Table of net spin moment per atom, degree of spin polarisation near the Fermi level and density of states near the Fermi level for crystals that contain oxygen

The net spin moment per atom, degree of spin polarisation near the Fermi level and density of states near the Fermi level in this table come from PBEsol calculations in GPAW and cover 18 crystals that contain oxygen.

| crystal | structure | net moment per atom (μB) | degree of spin polarisation (%) | DOS within 0.2 eV of the Fermi level (states/eV per atom) |
|---|---|---|---|---|
| Co2SO | P3m1 | 0.5 | 4 | 0.868 |
| RuPbO3 | cubic perovskite | 0.2 | 1 | 0.652 |
| CaLa2CrO6 | R-3 | 0.2 | 100 | 0.571 |
| CaY2CrO6 | R-3 | 0.2 | 100 | 0.560 |
| LuFe2BiO6 | P4/mmm | 0.5 | 71 | 0.537 |
| ScFeO3 | R3m | 0.5 | 64 | 0.526 |
| NiPtO2 | R-3m | 0.3 | 64 | 0.492 |
| Sr2VCoO6 | P4/mmm | 0.2 | 57 | 0.408 |
| LaCrAsO | P4/nmm | 0.6 | 21 | 0.364 |
| VPbO3 | cubic perovskite | 0.1 | 17 | 0.362 |
| Ba2MnMoO6 | Fm-3m | 0.4 | 7 | 0.343 |
| Mg2TaFeO6 | Fm-3m | 0.1 | 97 | 0.331 |
| Sr2MnWO6 | Fm-3m | 0.4 | 19 | 0.313 |
| Ca2ZrRuO6 | Fm-3m | 0.2 | 67 | 0.274 |
| VPbO4 | Cmmm | 0.1 | 38 | 0.258 |
| MnZnO2 | P-6m2 | 1.2 | 78 | 0.162 |
| Ba2FePbO6 | Fm-3m | 0.4 | 39 | 0.149 |
| TaFeSn2O6 | Fm-3m | 0.5 | 4 | 0.144 |

Density of states near the Fermi level ranges from 0.144 states/eV per atom for TaFeSn2O6 up to 0.868 states/eV per atom for Co2SO. In this set, degree of spin polarisation near the Fermi level and density of states near the Fermi level do not seem to be related in any clear way.